This table collects calculated minimum optical phonon frequency, elastic constant C11 and elastic constant C12 for 7 crystals of space group I-4m2 that contain oxygen, obtained with SevenNet-l3i5 in SevenNet.

| crystal | min. optical phonon at Γ (cm⁻¹) | C11 (GPa) | C12 (GPa) |
|---|---|---|---|
| TiVO4 | 20 | 155.34 | 235.05 |
| TiSiSn2O8 | 76 | 282.66 | 97.76 |
| NbAlO4 | 134 | 304.65 | 115.90 |
| ZrSi2SnO8 | 137 | 348.30 | 57.41 |
| HfSi2SnO8 | 133 | 367.23 | 60.03 |
| VGaSi2O8 | 70 | 370.43 | 139.84 |
| TiSi2SnO8 | 149 | 373.91 | 89.29 |

Crystals with a higher minimum optical phonon frequency mostly have a lower elastic constant C12, though not without exception. Against this tendency, NbAlO4 combines a higher minimum optical phonon frequency than TiSiSn2O8 (134 cm⁻¹ against 76 cm⁻¹) with an elastic constant C12 that is higher (115.90 GPa against 97.76 GPa).